# Computed volume per atom, phonon-limited resistivity at 300 K, c-axis Drude plasma energy and product of resistivity and mean free path for a set of crystals of space group P4/nmm

For each of 6 crystals of space group P4/nmm, the workflow calculated the volume per atom, phonon-limited resistivity at 300 K, c-axis Drude plasma energy and product of resistivity and mean free path with r2SCAN, using the unnamed code. The results are collected in the following table.

```
crystal	volume per atom (Å³)	resistivity from phonons at 300 K (μΩ cm)	c-axis Drude plasma energy (eV)	resistivity × mean free path (×10⁻¹⁶ Ω m²)
AuRh	15.669	16.7	4.263	9.4
TaNi	14.253	15.5	3.946	10.6
TiVN	10.977	16.2	3.907	11.1
TaPd	16.388	14.7	3.724	12.1
TaPt	16.702	14.3	4.057	12.4
TiVAs	15.962	39.7	1.840	19.8
```

Among all entries, AuRh shows the highest c-axis Drude plasma energy and TiVAs the lowest c-axis Drude plasma energy, with values of 4.263 eV and 1.840 eV respectively. In general, a higher c-axis Drude plasma energy goes along with a smaller product of resistivity and mean free path in these crystals, with some exceptions.

One exception is TaPt compared with TiVN. Although the c-axis Drude plasma energy of TaPt is higher, at 4.057 eV against 3.907 eV, its product of resistivity and mean free path of 12.4 ×10⁻¹⁶ Ω m² is larger than the 11.1 ×10⁻¹⁶ Ω m² of TiVN. With one element stepping down its group through TaNi 3.946 eV, TaPd 3.724 eV, TaPt 4.057 eV, the c-axis Drude plasma energy follows no single direction.